**Crystals that contain vanadium: formation energy, elastic constant C12 and elastic constant C33**

Each row of the table is one of 8 crystals that contain vanadium. The columns hold formation energy, elastic constant C12 and elastic constant C33. These were obtained from calculations with PET-OMAD-S in UPET.

```
crystal   structure  formation energy (eV/atom)  C12 (GPa)  C33 (GPa)
Mg2VGaP4        I-4                       −0.28       60.3         79
NbVC2           R3m                        0.12      176.2        284
HfVMoC2         R3m                       −0.50      111.2        390
Ta4VWC6        P3m1                       −0.50      187.0        457
HfVCN           R3m                       −1.14      156.8        466
TaNbVC3        I4mm                       −0.58      234.9        525
ZrVC2        P4/mmm                       −0.55      184.9        556
V2WN3         P-62c                       −1.15      172.7        764
```

Sorting by elastic constant C33 gives a rough picture of the formation energy. Crystals with a higher elastic constant C33 mostly have a lower formation energy. Compare ZrVC2 with HfVCN. The elastic constant C33 is 556 GPa for ZrVC2 and 466 GPa for HfVCN, so it is higher for ZrVC2. The formation energy is −0.55 eV/atom for ZrVC2 and −1.14 eV/atom for HfVCN, which is higher for ZrVC2.